Shear modulus, density, longitudinal speed of sound and bulk modulus of crystals of two elements

This data set lists the shear modulus, density, longitudinal speed of sound and bulk modulus of 12 crystals of two elements, all calculated with r2SCAN in the unnamed plane-wave code.

```json
[
  {"crystal": "AgBr", "structure": "zinc blende", "shear modulus (GPa)": 2, "density (g/cm³)": 5.1, "longitudinal speed of sound (km/s)": 2.63, "bulk modulus (GPa)": 32.11},
  {"crystal": "ThY3", "structure": "Cu3Au type", "shear modulus (GPa)": 22, "density (g/cm³)": 6.3, "longitudinal speed of sound (km/s)": 3.34, "bulk modulus (GPa)": 40.80},
  {"crystal": "Al3Ag", "structure": "P4/mmm", "shear modulus (GPa)": 47, "density (g/cm³)": 4.8, "longitudinal speed of sound (km/s)": 5.78, "bulk modulus (GPa)": 97.79},
  {"crystal": "SnN3", "structure": "R-3m", "shear modulus (GPa)": 55, "density (g/cm³)": 6.1, "longitudinal speed of sound (km/s)": 5.53, "bulk modulus (GPa)": 113.45},
  {"crystal": "TiO2", "structure": "I4_1/amd", "shear modulus (GPa)": 62, "density (g/cm³)": 3.9, "longitudinal speed of sound (km/s)": 8.53, "bulk modulus (GPa)": 199.40},
  {"crystal": "TaPt3", "structure": "Cu3Au type", "shear modulus (GPa)": 74, "density (g/cm³)": 20.3, "longitudinal speed of sound (km/s)": 4.33, "bulk modulus (GPa)": 282.03},
  {"crystal": "GaCo", "structure": "CsCl type", "shear modulus (GPa)": 83, "density (g/cm³)": 9.3, "longitudinal speed of sound (km/s)": 5.81, "bulk modulus (GPa)": 202.71},
  {"crystal": "SnO2", "structure": "P4_2/mnm", "shear modulus (GPa)": 98, "density (g/cm³)": 6.9, "longitudinal speed of sound (km/s)": 7.00, "bulk modulus (GPa)": 207.27},
  {"crystal": "V2W", "structure": "cubic Laves", "shear modulus (GPa)": 101, "density (g/cm³)": 11.2, "longitudinal speed of sound (km/s)": 5.83, "bulk modulus (GPa)": 248.29},
  {"crystal": "MnB", "structure": "I4_1/amd", "shear modulus (GPa)": 199, "density (g/cm³)": 6.5, "longitudinal speed of sound (km/s)": 8.90, "bulk modulus (GPa)": 249.34},
  {"crystal": "WB", "structure": "I4_1/amd", "shear modulus (GPa)": 222, "density (g/cm³)": 15.6, "longitudinal speed of sound (km/s)": 6.48, "bulk modulus (GPa)": 361.09},
  {"crystal": "TaN", "structure": "I4_1md", "shear modulus (GPa)": 270, "density (g/cm³)": 15.0, "longitudinal speed of sound (km/s)": 6.92, "bulk modulus (GPa)": 358.68}
]
```

The density ranges from 3.9 g/cm³ for TiO2 to 20.3 g/cm³ for TaPt3. Looking at the density and the bulk modulus side by side, the two tend to rise together. Compare ThY3 with TiO2. Although ThY3 has the higher density (6.3 g/cm³, against 3.9 g/cm³ for TiO2), its bulk modulus of 40.80 GPa is lower than the 199.40 GPa of TiO2. The same kind of exception appears for GaCo and MnB. Although GaCo has the higher density, with 9.3 g/cm³ against 6.5 g/cm³, the bulk modulus of GaCo is lower, at 202.71 GPa compared with 249.34 GPa for MnB.